The table below covers 7 silver-doped crystals that contain oxygen and gives the change in volume per atom and distance to the site's neighbours of each. MACE-MPA-0 calculations in MACE supply every value.

\begin{tabular}{lrrrr}
\hline
crystal & crystal structure & defect & change in volume (\%) & mean distance to neighbours (Å) \\
\hline
Ba2ZrNbO6 & P4/mmm & Ag-doped, cell of 40 atoms & -0.846 & 3.036 \\
Ti2CdNiO6 & R3 & Ag-doped, cell of 40 atoms & 0.106 & 2.376 \\
MgCd3O4 & Amm2 & Ag-doped, cell of 32 atoms & 1.084 & 2.364 \\
Mg4ZnO5 & C2/m & Ag-doped, cell of 30 atoms & 2.512 & 2.317 \\
BiFeO3 & R3c & Ag-doped, cell of 40 atoms & 1.846 & 2.279 \\
ZnSnO3 & R3c & Ag-doped, cell of 40 atoms & 1.395 & 2.216 \\
SiGeO4 & Cmmm & Ag-doped, −2.25\% biaxial strain in the (001) plane, cell of 24 atoms & 2.277 & 2.004 \\
\hline
\end{tabular}

Ag-doped Ba2ZrNbO6 shows the smallest change in volume per atom (-0.846 %), while Ag-doped Mg4ZnO5 shows the largest (2.512 %). As a rule, though not without exceptions, the distance to the site's neighbours is smaller where the change in volume per atom is larger. The tendency does not hold for Ag-doped Mg4ZnO5 and Ag-doped ZnSnO3. Although Ag-doped Mg4ZnO5 has a larger change in volume per atom (2.512 %, against 1.395 % for Ag-doped ZnSnO3), its distance to the site's neighbours of 2.317 Å is larger than the 2.216 Å of Ag-doped ZnSnO3.